Calculated mean nearest-neighbour distance, electron–phonon coupling constant, electron mean free path at 300 K and c-axis phonon-limited resistivity at 300 K for 6 crystals that contain silicon (PBEsol, the unnamed code).

```
crystal   structure  mean nearest-neighbour distance (Å)  electron–phonon coupling λ  electron mean free path at 300 K (nm)  c-axis phonon-limited resistivity at 300 K (μΩ cm)
ZrHfSiGe     P4/mmm                               2.6766                       0.224                                     12                                                35.7
HfCo2Si2     I4/mmm                               2.3424                       0.217                                     10                                                 7.6
TaSiC2         R-3m                               2.0917                       0.510                                      7                                                14.4
ScPdSi        P-62m                               2.5881                       0.417                                      5                                                21.6
HfTiSi       P4/nmm                               2.6703                       0.441                                      4                                                54.5
ZrTiSi       P4/nmm                               2.6886                       0.419                                      4                                                64.8
```

Where the c-axis phonon-limited resistivity at 300 K is higher, the mean nearest-neighbour distance tends to be larger as well. Compare TaSiC2 with HfCo2Si2: TaSiC2 has the higher c-axis phonon-limited resistivity at 300 K (14.4 μΩ cm against 7.6 μΩ cm) but the smaller mean nearest-neighbour distance (2.0917 Å against 2.3424 Å). The largest mean nearest-neighbour distance in the table is that of ZrTiSi (2.6886 Å), the smallest that of TaSiC2 (2.0917 Å).